Results for crystals that contain barium: band gap and volume per atom

The table lists the band gap and volume per atom of 16 crystals that contain barium, calculated with PBE in VASP 6.6.1. The formula alone fixes the mean atomic mass, so this column is not a calculated result.

| crystal | band gap (eV) | volume per atom (Å³) | mean atomic mass (u) |
|---|---|---|---|
| Ba2BiSbO6 (R-3) | 1.80 | 16.148 | 70.14 |
| Ba3PbS2O10 (Cm) | 3.48 | 18.050 | 52.71 |
| Ba3Sr3Ge2S2 (P-4m2) | 0.00 | 38.897 | 88.42 |
| BaCaLuAsO6 (P4/nmm) | 3.10 | 13.111 | 52.33 |
| BaSrHfNbO6 (P4/nmm) | 0.00 | 14.058 | 59.23 |
| Ba3Hf3Al2As2 (P-4m2) | 0.00 | 36.635 | 115.13 |
| BaSr2Sn4PbO12 (I4/mmm) | 0.85 | 14.110 | 59.33 |
| Ba2SrHf2TiO9 (Cmmm) | 2.50 | 13.951 | 60.74 |
| BaSrO2 (R-3m) | 2.59 | 19.816 | 64.24 |
| Ba3Mg2Zr3Sb10 (Amm2) | 0.00 | 28.462 | 108.44 |
| Ba2Pd4Ge3P (P4mm) | 0.00 | 21.324 | 94.92 |
| Ba2MgS3 (P-6) | 1.40 | 37.469 | 65.86 |
| Ba8Pb2AsP (Amm2) | 0.00 | 42.663 | 134.91 |
| BaNaSrLiH6 (F-43m) | 1.96 | 13.278 | 26.09 |
| Ba4Zn2BiSb3 (Cm) | 0.25 | 37.278 | 125.43 |
| BaCaCd2O4 (P4/mmm) | 0.00 | 16.725 | 58.28 |

BaCaLuAsO6 marks the lower end of the volume per atom values with 13.111 Å³, and Ba8Pb2AsP the upper end with 42.663 Å³. In general, the mean atomic mass rises with the volume per atom, although not in every case. Ba3PbS2O10 departs from this tendency: its volume per atom is larger than that of Ba2SrHf2TiO9 (18.050 Å³ against 13.951 Å³), yet its mean atomic mass is lower (52.71 u against 60.74 u).

These results do not establish that every crystal listed can be synthesised. Some are known only as calculated structures.